For 15 crystals of space group P3m1, the mean nearest-neighbour distance and band gap below were calculated with MS2 in GPAW 26.7.0.

```
crystal	mean nearest-neighbour distance (Å)	band gap (eV)
InAlSb2	2.707	0.81
In2SbAs	2.686	0.00
In3As2P	2.593	0.29
Al2InSb2As	2.591	0.70
In2AsP	2.577	0.49
Cd2HgSeS2	2.571	0.32
CdHgS2	2.552	0.52
Zn3Te2Se	2.535	0.95
Ge5Sn	2.484	0.00
AuSbS2	2.446	0.31
Al2GaSbP2	2.417	0.48
Ga3AsP2	2.390	1.63
Ge5C	2.227	0.00
ScInN2	2.120	1.44
AlCuNF	1.844	0.73
```

Band gap and mean nearest-neighbour distance show no clear relation in this table.